Computed density, elastic constant C12 and elastic constant C13 for elemental crystals

The table below lists the density, elastic constant C12 and elastic constant C13 of 16 elemental crystals, all calculated with r2SCAN in the unnamed plane-wave code.

```
crystal  structure  density (g/cm³)  C12 (GPa)  C13 (GPa)
Na          I4/mmm            1.014        8.2        6.6
Mg          I4/mmm            1.791       42.7       36.5
Si             R-3            2.565       38.9       40.8
Al             hcp            2.796       67.2       59.6
C           I4/mmm            3.348      177.2       53.5
Ti          P6/mmm            4.672       84.9       52.5
Ge        P6_3/mmc            5.287       37.5       22.0
Sn        P6_3/mmc            5.574       28.2       19.4
Te          P3_221            5.817        5.3       16.5
Sn             R-3            6.265       26.3       22.1
Zr             hcp            6.445       65.3       63.3
Ag             hcp           10.355       90.0       72.8
Ag        P6_3/mmc           10.358       89.8       72.4
Tc             hcp           11.442      244.5      200.7
Hf          P6/mmm           13.440       74.2       45.6
Au        P6_3/mmc           18.631      147.4      128.4
```

A higher elastic constant C13 mostly comes with a higher elastic constant C12 in this table, though not in every case. Exceptions exist. For Zr, the elastic constant C13 is 63.3 GPa and the elastic constant C12 65.3 GPa, for Ti they are 52.5 GPa and 84.9 GPa, so the elastic constant C13 of Zr is higher while its elastic constant C12 is lower. The highest elastic constant C13 in the table belongs to Tc (200.7 GPa). The lowest elastic constant C13 belongs to Na (6.6 GPa).